# Table of density and mean nearest-neighbour distance for crystals that contain selenium

This table covers 11 crystals that contain selenium. Their density and mean nearest-neighbour distance were obtained from calculations with rVV10 in VASP.

| crystal | structure | density (g/cm³) | mean nearest-neighbour distance (Å) |
|---|---|---|---|
| WSe2 | P6_3mc | 8.742 | 2.58 |
| PtSeS | Cm | 8.239 | 2.48 |
| PtMoSe4 | P-6m2 | 7.571 | 2.60 |
| Pb2SeS | P4/nmm | 7.506 | 3.02 |
| PdSe2 | P2_1/c | 6.403 | 2.48 |
| PdSeS | Pca2_1 | 5.638 | 2.32 |
| GaInSe2 | I4/mcm | 5.294 | 2.68 |
| InSe | P-6m2 | 5.224 | 2.71 |
| Ga4TeSe3 | P3m1 | 4.888 | 2.53 |
| AsSe2 | C2 | 4.797 | 2.45 |
| TiNbSe2S2 | P-3m1 | 4.790 | 2.54 |

Across the table, the mean nearest-neighbour distance and the density vary without a recognizable connection. Of all entries, the largest mean nearest-neighbour distance belongs to Pb2SeS (3.02 Å) and the smallest mean nearest-neighbour distance to PdSeS (2.32 Å).